The following values of the elastic constant C44 and Young's modulus refer to 14 crystals of three elements and were obtained from PBE calculations performed with VASP 6.6.1. Unlike the other columns, the mean atomic mass is obtained from the formula alone and not from the calculations.

| crystal | structure | C44 (GPa) | Young's modulus (GPa) | mean atomic mass (u) |
|---|---|---|---|---|
| ZrTaN2 | P-6m2 | 130.88 | 411.03 | 75 |
| Hg2SnF6 | P-31m | 19.07 | 35.16 | 70 |
| ZrCoP | half-Heusler | 75.65 | 210.74 | 60 |
| Sn2TeS | P4/mmm | 15.27 | 67.47 | 99 |
| Ca2NCl | P-3m1 | 12.75 | 71.02 | 32 |
| Na3CuCl4 | P-43m | 6.05 | 11.95 | 34 |
| ZrSiO | P4/nmm | 94.83 | 275.29 | 45 |
| ZrSiS | P4/nmm | 84.88 | 209.82 | 50 |
| Hf3SiO8 | P-43m | 77.37 | 239.52 | 58 |
| LuMgZn2 | Heusler | 51.29 | 93.33 | 83 |
| Al3NiCu2 | P-3m1 | 47.56 | 135.95 | 44 |
| LaIn2Sn | P4/mmm | 28.49 | 66.25 | 122 |
| CdHg2S3 | P3m1 | 13.73 | 43.33 | 102 |
| Pd2SiGe | P4/mmm | 26.55 | 62.65 | 78 |

In general, a higher elastic constant C44 goes together with a higher Young's modulus in this set, although the relation is not strict. One departure from this pattern concerns Hg2SnF6 and Ca2NCl. The elastic constant C44 of Hg2SnF6 is higher (19.07 GPa against 12.75 GPa), while its Young's modulus is lower (35.16 GPa against 71.02 GPa). Pd2SiGe and Sn2TeS likewise depart from the tendency: Pd2SiGe has the higher elastic constant C44 (26.55 GPa against 15.27 GPa), but its Young's modulus of 62.65 GPa is lower than that of Sn2TeS, which is 67.47 GPa. A mean elastic constant C44 of 96.56 GPa is found for the 4 entries that contain zirconium, compared with 29.81 GPa for the rest of the table.